### Calculated work function and density of states near the Fermi level of films with (001) faces

The table lists the calculated work function and density of states near the Fermi level of 7 films with (001) faces, obtained with PBEsol in CP2K 2026.2. The crystal structures were relaxed beforehand with r2SCAN.

| crystal | crystal structure | film | work function (eV) | DOS within 0.2 eV of the Fermi level (states/eV per atom) |
|---|---|---|---|---|
| Ti2AlCu(001) | P2_1/m | 15.0 Å | 4.2 | 1.254 |
| LiTiO2(001) | I4_1/amd | 4.2 Å | 2.3 | 0.315 |
| NiSi(001) | Pmmn | 9.4 Å | 4.7 | 0.439 |
| Ag2Pt3(001) | C2/m | 9.0 Å | 4.6 | 0.889 |
| Hf2Ta3(001) | C2/m | 14.5 Å | 3.4 | 1.226 |
| HfN(001) | rock salt | 11.2 Å | 2.3 | 0.283 |
| Ba2PdO3(001) | Immm | 13.2 Å | 2.2 | 0.147 |

The highest density of states near the Fermi level, 1.254 states/eV per atom, belongs to Ti2AlCu(001), the lowest, 0.147 states/eV per atom, to Ba2PdO3(001). In most cases the density of states near the Fermi level is higher where the work function is larger. The tendency does not hold for NiSi(001) and Ti2AlCu(001): the work function of NiSi(001) is larger (4.7 eV against 4.2 eV), while its density of states near the Fermi level is lower (0.439 states/eV per atom against 1.254 states/eV per atom).